**Crystals that contain silicon: calculated maximum zone-centre phonon frequency without LO shift, shear modulus and mean nearest-neighbour distance**

Listed below are the maximum zone-centre phonon frequency without LO shift, shear modulus and mean nearest-neighbour distance of 9 crystals that contain silicon, as calculated using MACE-MPA-0 and the MACE 0.3.16 code.

```
crystal              max. phonon at Γ, no LO shift (cm⁻¹)  shear modulus (GPa)  mean nearest-neighbour distance (Å)
Si3Ge2O10 (C2)                                    1133.05                 10.2                               1.6559
Si5PbN8 (Pm)                                       921.80                 70.9                               1.7750
Al4SiO8 (C2/m)                                     896.68                107.3                               1.7812
TiSiO4 (I4_1md)                                    859.24                140.8                               1.8062
MoSiC2 (R3m)                                       659.54                 83.5                               1.9277
Ti3WSi4 (Pm)                                       424.61                 87.8                               2.4457
ZrPtSi2 (Pmn2_1)                                   314.62                 44.5                               2.5790
TiTaSi3Ge (C2)                                     364.55                121.6                               2.5927
Zr3Ta3Mo2Si4 (Amm2)                                321.59                 95.0                               2.6332
```

For most of the crystals, a larger mean nearest-neighbour distance goes together with a lower maximum zone-centre phonon frequency without LO shift. Not all crystals follow this pattern. The mean nearest-neighbour distance is larger for TiTaSi3Ge (2.5927 Å) than for ZrPtSi2 (2.5790 Å), whereas the maximum zone-centre phonon frequency without LO shift of TiTaSi3Ge (364.55 cm⁻¹) is higher than that of ZrPtSi2 (314.62 cm⁻¹). Of all entries, Zr3Ta3Mo2Si4 shows the largest mean nearest-neighbour distance, 2.6332 Å, and Si3Ge2O10 the smallest, 1.6559 Å.